## Results for crystals of space group P-6m2: volume per atom, density and formation energy

For 12 crystals of space group P-6m2, I calculated the volume per atom, density and formation energy with MACE-MPA-0, using MACE 0.3.16. The values are collected below.

```
crystal     volume per atom (Å³)  density (g/cm³)  formation energy (eV/atom)
Na6SeC                      23.3              2.0                       0.104
Si5Sn                       22.8              3.1                       0.103
Al4AsPTe3                   26.9              4.1                       0.053
AlNi3Bi                     15.7              8.7                      -0.014
Mn3Cr3Ge2                   12.1              8.0                      -0.023
Pd2BiSb                     22.2             10.2                      -0.388
La2AlGaNi8                  15.0              7.8                      -0.423
TaMo3N4                     10.3             10.6                      -0.546
TiW2N3                       9.9             12.8                      -0.704
Tl3I2Br                     43.4              6.0                      -0.856
TiWN2                        9.8             11.0                      -0.924
ScAlN2                      11.7              3.5                      -1.474
```

There is a general tendency for the density to be lower in crystals whose volume per atom is larger, with some departures. This does not hold for Pd2BiSb and ScAlN2. Although the volume per atom of Pd2BiSb is larger (22.2 Å³ compared with 11.7 Å³), its density is higher (10.2 g/cm³ compared with 3.5 g/cm³).

The comparison is explained by the mean atomic masses. Those of Pd2BiSb and ScAlN2 are 135.9 u and 25.0 u, respectively, so the heavier atoms of Pd2BiSb give it the higher density even though its volume per atom is larger, density being mass per atom over volume per atom. Tl3I2Br and Si5Sn do not follow the tendency either. For Tl3I2Br the volume per atom is larger (43.4 Å³, as opposed to 22.8 Å³ for Si5Sn), whereas its density is higher, 6.0 g/cm³ compared with 3.1 g/cm³. Although Tl3I2Br has the larger volume per atom, it is the denser of the two. The reason is its higher mean atomic mass, 157.8 u compared with 43.2 u for Si5Sn, since density is mean atomic mass over volume per atom. The 4 crystals that contain nitrogen have a mean volume per atom of 10.4 Å³, against 22.7 Å³ for the others.